**Computed densities of states near the Fermi level across crystals that contain chromium**

Runs with LDA in SIESTA 5.4.2 give the densities of states near the Fermi level of 6 crystals that contain chromium shown below. Structure relaxation precedes these calculations and uses PBEsol. The atomic mass column needs no calculation. Each value derives from the formula.

```
crystal,mean atomic mass (u),DOS within 0.2 eV of the Fermi level (states/eV per atom)
Cr3Se4 (C2/m),67.4,0.438
ZrCrCN (R3m),42.3,0.635
CrMoSe2C2 (P2/m),55.0,0.490
MnCrSi2 (Pmn2_1),40.8,0.798
Hf3CrN4 (Pm-3m),80.4,0.327
CrMoC2S2 (P2/m),39.3,0.499
```

The highest density of states near the Fermi level belongs to MnCrSi2 (0.798 states/eV per atom), the lowest to Hf3CrN4 (0.327 states/eV per atom). Crystals with a higher mean atomic mass tend to have a lower density of states near the Fermi level. Exceptions exist, among them ZrCrCN and CrMoC2S2. The mean atomic mass of ZrCrCN is higher (42.3 u versus 39.3 u), while its density of states near the Fermi level is higher (0.635 states/eV per atom versus 0.499 states/eV per atom).